**Crystals of space group P2/m that contain platinum: degree of spin polarisation near the Fermi level, mean nearest-neighbour distance and lattice parameter b from calculation**

For each of 10 crystals of space group P2/m that contain platinum, the following table gives the degree of spin polarisation near the Fermi level, mean nearest-neighbour distance and lattice parameter b as calculated with PBEsol in Quantum ESPRESSO.

| crystal | degree of spin polarisation (%) | mean nearest-neighbour distance (Å) | b (Å) |
|---|---|---|---|
| CoPd2Pt | 58.1 | 2.690 | 2.706 |
| Ni2PdPt | 70.0 | 2.594 | 2.664 |
| CoNiPdPt | 71.8 | 2.594 | 2.661 |
| FeNi2Pt | 64.3 | 2.553 | 2.613 |
| Co4NiCu2Pt | 69.4 | 2.474 | 2.557 |
| FeCoNiPt | 57.8 | 2.540 | 2.632 |
| FeNiPdPt | 62.4 | 2.620 | 2.686 |
| FeNiPt2 | 59.8 | 2.617 | 2.693 |
| Co5Pt | 67.8 | 2.455 | 2.555 |
| CoNi2Pt | 70.8 | 2.542 | 2.598 |

The smallest mean nearest-neighbour distance is found for Co5Pt (2.455 Å), the largest mean nearest-neighbour distance for CoPd2Pt (2.690 Å). Moving to entries with a larger mean nearest-neighbour distance, one usually finds that the lattice parameter b is larger as well. One deviation concerns FeNi2Pt and FeCoNiPt, where the mean nearest-neighbour distance is larger for FeNi2Pt (2.553 Å, compared with 2.540 Å for FeCoNiPt) but the lattice parameter b of FeNi2Pt (2.613 Å) is smaller than that of FeCoNiPt (2.632 Å).